### Crystals that contain oxygen compared by mean nearest-neighbour distance, formation energy and band gap

Here we have 13 crystals that contain oxygen. For each one, the mean nearest-neighbour distance, formation energy and band gap were calculated with PBEsol in VASP. PBEsol usually underestimates band gaps compared with measurements.

| crystal | mean nearest-neighbour distance (Å) | formation energy (eV/atom) | band gap (eV) |
|---|---|---|---|
| Au2MoO4 (spinel) | 1.98 | -0.722 | 0.3 |
| Na5In3O4 (I4/mmm) | 2.26 | -0.940 | 0.0 |
| Sr4P2O (I4/mmm) | 2.67 | -1.589 | 1.1 |
| NdInSO (P4/nmm) | 2.62 | -1.872 | 0.0 |
| HfRu2MoO8 (P2/m) | 1.97 | -1.889 | 0.0 |
| CaMg2ZnCd2O6 (Cm) | 2.03 | -1.948 | 1.2 |
| Sc2InCu3O6 (C2/m) | 1.90 | -1.998 | 1.8 |
| BaHfCuO4 (I4mm) | 2.08 | -2.379 | 0.0 |
| Ca2HfPbO6 (I4/m) | 2.14 | -2.591 | 2.3 |
| TiSiO4 (P2/c) | 1.81 | -2.911 | 2.5 |
| SrHf2PbO6 (I-42m) | 2.18 | -3.082 | 3.4 |
| Ba2ZrTiO6 (Amm2) | 2.13 | -3.304 | 2.7 |
| Hf2TiSiO8 (I-4m2) | 1.78 | -3.307 | 3.8 |

Now compare the band gap with the formation energy. Crystals whose band gap is larger mostly have a lower formation energy. This is a tendency, not a strict rule. Sr4P2O and BaHfCuO4 break the pattern. The band gap of Sr4P2O is larger: 1.1 eV against 0.0 eV. But its formation energy is higher: -1.589 eV/atom against -2.379 eV/atom. Au2MoO4 has the highest formation energy here, -0.722 eV/atom. Hf2TiSiO8 has the lowest, -3.307 eV/atom. Now split the table. 3 crystals contain titanium. Their mean formation energy is -3.174 eV/atom. The others average -1.901 eV/atom.